The shear modulus, formation energy and elastic constant C12 given here for 10 crystals of space group R-3m are results of PET-OMat-S calculations run in UPET.

```
crystal     shear modulus (GPa)  formation energy (eV/atom)  C12 (GPa)
CoRuSi2Ge2                   37                      -0.185        113
Al4Sn                         8                       0.130         53
CoCu4                        57                       0.060        117
Ta2Nb2WGe5                   33                       0.171         94
LaGdH6                       35                      -0.586         44
Li4InAuPb2                   15                      -0.338         27
CrFeCo4Ge2                   78                      -0.136        129
Al2Cu3Ru3                    44                      -0.091        121
Al5P2N3                      76                      -0.603        137
BaAlAg2                      16                      -0.262         36
```

As a tendency, the shear modulus increases with the elastic constant C12. The tendency does not hold for Al4Sn and BaAlAg2. Although Al4Sn has a higher elastic constant C12, 53 GPa against 36 GPa, its shear modulus of 8 GPa is lower than the 16 GPa of BaAlAg2.